# Lattice parameter a, density of states near the Fermi level and Fermi velocity in a set of crystals of the NiAs type

This table holds calculated lattice parameter a, density of states near the Fermi level and Fermi velocity for 6 crystals of the NiAs type. The method was HSE06, run in the unnamed code. One column is different: the mean atomic mass is taken from the formula, not from the calculations.

```
crystal  a (Å)  DOS within 0.2 eV of the Fermi level (states/eV per atom)  mean atomic mass (u)  mean Fermi velocity (×10⁵ m/s)
PdPb     4.263                                                       0.43                 156.8                            9.96
RhSn     3.887                                                       0.31                 110.8                            9.37
TaS      3.233                                                       0.47                 106.5                            7.62
NbS      3.268                                                       0.52                  62.5                            6.74
HfS      3.318                                                       0.28                 105.3                            5.13
VS       3.136                                                       0.60                  41.5                            4.48
```

The lattice parameter a ranges from 3.136 Å for VS to 4.263 Å for PdPb. Here mean atomic mass and lattice parameter a mostly rise together. A higher mean atomic mass usually comes with a larger lattice parameter a. Compare TaS and NbS. TaS has the higher mean atomic mass, 106.5 u against 62.5 u. But its lattice parameter a, 3.233 Å, is smaller than the 3.268 Å of NbS. Down one group the lattice parameter a follows no single direction: VS 3.136 Å, NbS 3.268 Å, TaS 3.233 Å.